Volume per atom and density of crystals of two elements

Calculated values (HSE06, the unnamed code) of the volume per atom and density are listed for 8 crystals of two elements. Mean atomic mass: taken from the formula, not from the calculations.

| crystal | structure | mean atomic mass (u) | volume per atom (Å³) | density (g/cm³) |
|---|---|---|---|---|
| Ta8Cr | I4/mmm | 167 | 17.40 | 15.899 |
| GeO2 | rutile | 35 | 9.27 | 6.247 |
| Ga2Se3 | I4_1md | 75 | 28.54 | 4.380 |
| TaSi2 | Cmcm | 79 | 14.86 | 8.830 |
| Fe5Co | P-62m | 56 | 9.63 | 9.714 |
| Pd2B | I4/mcm | 75 | 11.66 | 10.616 |
| Ti2C | CdI2 type | 36 | 13.08 | 4.558 |
| Ru8W | I4/mmm | 110 | 13.55 | 13.510 |

The volume per atom is largest for Ga2Se3 (28.54 Å³) and smallest for GeO2 (9.27 Å³). Mean atomic mass and volume per atom mostly rise together: a higher mean atomic mass usually means a larger volume per atom. This does not hold for Ru8W and Ga2Se3. The mean atomic mass of Ru8W, 110 u, exceeds the 75 u of Ga2Se3, but the volume per atom of Ru8W is smaller: 13.55 Å³ against 28.54 Å³.